Computed band gap and formation energy in a set of crystals of space group Pnma

The table below lists band gap and formation energy for 13 crystals of space group Pnma, calculated with r2SCAN in VASP.

```json
[
  {"crystal": "BiAsSe", "band gap (eV)": 0.0, "formation energy (eV/atom)": -0.1758},
  {"crystal": "Pt3B", "band gap (eV)": 0.0, "formation energy (eV/atom)": -0.1761},
  {"crystal": "CuPSe", "band gap (eV)": 0.0, "formation energy (eV/atom)": -0.1889},
  {"crystal": "TlSbS3", "band gap (eV)": 0.0, "formation energy (eV/atom)": -0.2309},
  {"crystal": "Ca2In", "band gap (eV)": 0.0, "formation energy (eV/atom)": -0.4656},
  {"crystal": "Al2Os", "band gap (eV)": 0.0, "formation energy (eV/atom)": -0.5294},
  {"crystal": "NbIrSi", "band gap (eV)": 0.0, "formation energy (eV/atom)": -0.9400},
  {"crystal": "CsGeI3", "band gap (eV)": 2.4, "formation energy (eV/atom)": -1.0584},
  {"crystal": "CdCO3", "band gap (eV)": 3.4, "formation energy (eV/atom)": -1.4904},
  {"crystal": "LaAsTe", "band gap (eV)": 0.2, "formation energy (eV/atom)": -1.5184},
  {"crystal": "InPO4", "band gap (eV)": 3.7, "formation energy (eV/atom)": -2.2927},
  {"crystal": "GaPO4", "band gap (eV)": 4.6, "formation energy (eV/atom)": -2.3250},
  {"crystal": "AlPO4", "band gap (eV)": 6.6, "formation energy (eV/atom)": -2.8625}
]
```

The data indicate that a smaller band gap is usually found alongside a higher formation energy. Compared with LaAsTe, CsGeI3 has a higher formation energy, -1.0584 eV/atom against -1.5184 eV/atom. Its band gap, however, is larger: 2.4 eV against 0.2 eV. Of all entries, BiAsSe has the highest formation energy (-0.1758 eV/atom) and AlPO4 the lowest (-2.8625 eV/atom).